Each row of the table is one of 10 carbon-doped crystals, and the columns give the substitution energy, maximum atomic spin moment and gap between filled and empty levels. These values were obtained by calculation with PBEsol in VASP 6.6.1.

| crystal | crystal structure | defect | substitution energy (eV) | max. spin moment of an atom (μB) | gap between filled and empty levels (eV) |
|---|---|---|---|---|---|
| Li3BN2 | I4_1/amd | C-doped, cell of 24 atoms | 4.2 | 0.28 | 0.06 |
| LaY2N3 | P-3m1 | C-doped, cell of 24 atoms | 4.1 | 0.26 | 0.00 |
| ScAl2GaN4 | Pm | C-doped, +3% biaxial strain in the (010) plane, cell of 32 atoms | 4.2 | 0.31 | 0.55 |
| Mg4HfN4 | P-43m | C-doped, cell of 36 atoms | 4.3 | 0.30 | 0.00 |
| AlN | zinc blende | C-doped, cell of 54 atoms | 5.2 | 0.28 | 0.00 |
| ScInN2 | Cm | C-doped, cell of 36 atoms | 3.7 | 0.33 | 0.34 |
| GaAl3N4 | P-43m | C-doped, cell of 32 atoms | 4.8 | 0.25 | 0.00 |
| TaNbAl2N4O2 | P1 | C-doped, cell of 30 atoms | 4.3 | 0.29 | 0.57 |
| Si2N2O | Cmc2_1 | C-doped, cell of 30 atoms | 4.0 | 0.36 | 1.12 |
| TiSi2Ge3N8 | Pm | C-doped, cell of 42 atoms | 3.7 | 0.30 | 0.49 |

There is a tendency here, though not a strict law. A larger gap between filled and empty levels generally goes with a larger maximum atomic spin moment. Not every pair follows this rule. C-doped TaNbAl2N4O2 has a larger gap between filled and empty levels than C-doped ScInN2 (0.57 eV against 0.34 eV), yet its maximum atomic spin moment is smaller: 0.29 μB against 0.33 μB.

These are neutral defects. Their energies are for exchanging atoms with the pure elements.